### Poisson's ratio, Debye temperature and Young's modulus computed for crystals of three elements

Table 1 gives calculated values of Poisson's ratio, Debye temperature and Young's modulus for 7 crystals of three elements. The calculations used PBEsol and were run in VASP 6.6.1.

| crystal | Poisson's ratio | elastic Debye temperature (K) | Young's modulus (GPa) |
|---|---|---|---|
| AlCuRh (Pmmm) | 0.33 | 372.63 | 141.69 |
| NbGaO4 (P2/c) | 0.33 | 554.79 | 209.65 |
| TiSi3C4 (P3m1) | 0.31 | 774.12 | 237.92 |
| MgSiO3 (Imm2) | 0.31 | 800.58 | 245.35 |
| Na4IBr3 (Pm-3m) | 0.26 | 199.16 | 28.76 |
| LiMgP (half-Heusler) | 0.19 | 594.95 | 103.45 |
| LiAlC (half-Heusler) | 0.12 | 1113.03 | 309.49 |

Crystals with a higher Debye temperature tend to have a higher Young's modulus. The trend does not hold for LiMgP relative to AlCuRh. The Debye temperature is higher for LiMgP (594.95 K) than for AlCuRh (372.63 K). The Young's modulus of LiMgP (103.45 GPa) is nonetheless lower than that of AlCuRh (141.69 GPa).